## Computed effective hole masses of crystals that contain oxygen

The following table covers 10 crystals that contain oxygen. It shows their calculated effective hole masses, obtained with PBE in CP2K. The atomic positions and cell shapes had already been relaxed with PBEsol. The present calculations start from those structures. Keep in mind that the mean atomic mass is fixed by the formula. It is not an outcome of the calculations.

| crystal | structure | hole mass (mₑ) | mean atomic mass (u) |
|---|---|---|---|
| Na2MoSnO6 | R-3 | 3.43 | 35.66 |
| Si2N2O | Cmc2_1 | 2.28 | 20.04 |
| Ti3SiO8 | C2/m | 2.19 | 24.97 |
| Zr2TiSiO8 | C2/m | 2.00 | 32.20 |
| TiSiO4 | Cmmm | 1.81 | 23.32 |
| NbGaO4 | Cmmm | 1.76 | 37.77 |
| WMoO6 | P2_1 | 1.68 | 46.97 |
| HfTi3O8 | Amm2 | 1.52 | 37.51 |
| TiSnPb2O6 | Fm-3m | 0.50 | 67.70 |
| ZrTiPb2O6 | P4/mmm | 0.42 | 64.95 |

Of all the crystals here, Na2MoSnO6 has the largest effective hole mass, with 3.43 mₑ. The smallest effective hole mass is found for ZrTiPb2O6, with 0.42 mₑ. The mean atomic mass and the effective hole mass tend to move in opposite directions. A crystal with a higher mean atomic mass usually has a smaller effective hole mass. Not every pair fits. Compare Na2MoSnO6 (mean atomic mass 35.66 u, effective hole mass 3.43 mₑ) with TiSiO4 (mean atomic mass 23.32 u, effective hole mass 1.81 mₑ). The mean atomic mass is higher for Na2MoSnO6, and yet the effective hole mass is larger. For the effective hole mass, a mean of 1.41 mₑ holds for the 6 crystals that contain titanium, and a mean of 2.29 mₑ for the others.